## Record of lattice parameter a and Debye temperature for crystals of the CsCl type

The table below lists the lattice parameter a and Debye temperature of 11 crystals of the CsCl type, all calculated with MACE-MPA-0 in MACE.

| crystal | a (Å) | elastic Debye temperature (K) |
|---|---|---|
| LaHg | 3.9203 | 136 |
| LaZn | 3.7634 | 206 |
| AlPd | 3.0619 | 319 |
| ScPd | 3.3141 | 279 |
| YAu | 3.6089 | 210 |
| MnW | 2.9847 | 314 |
| HfPd | 3.3270 | 205 |
| YAg | 3.6532 | 242 |
| BeNi | 2.6185 | 600 |
| FeMo | 2.9945 | 275 |
| YCu | 3.4950 | 289 |

BeNi came out with the highest Debye temperature (600 K), while LaHg had the lowest Debye temperature (136 K). The table showed a tendency for the Debye temperature to be lower in crystals whose lattice parameter a was larger. YAg and HfPd were one exception. Although YAg had the larger lattice parameter a (3.6532 Å, against 3.3270 Å for HfPd), its Debye temperature of 242 K was higher than the 205 K of HfPd. For YCu and FeMo the tendency did not hold either. The lattice parameter a was 3.4950 Å for YCu and 2.9945 Å for FeMo, so the lattice parameter a of YCu was larger. The Debye temperature was 289 K for YCu and 275 K for FeMo, so the Debye temperature of YCu was higher.